Calculated minimum direct gap and effective electron mass of crystals that contain germanium

For each of the 6 crystals that contain germanium below, the minimum direct gap and effective electron mass were calculated with optB86b-vdW, using VASP 6.6.1. All structures used here had previously been relaxed with rVV10.

```
crystal     structure  minimum direct gap (eV)  electron mass (mₑ)
Sc2Ge2Te5       P-3m1                     0.85               0.530
GeSnS4          P-3m1                     1.01               0.407
Ge3SnTeSe3         Pm                     0.70               0.393
ScGeSb3S7        P3m1                     0.70               0.261
InGeSb3S7        P3m1                     0.57               0.237
GeBiSb3S7        P3m1                     0.45               0.217
```

The minimum direct gap and the effective electron mass tend to go up and down together across the table. Sc2Ge2Te5 does not follow this pattern: its effective electron mass is larger than that of GeSnS4 (0.530 mₑ against 0.407 mₑ), yet its minimum direct gap is smaller (0.85 eV against 1.01 eV).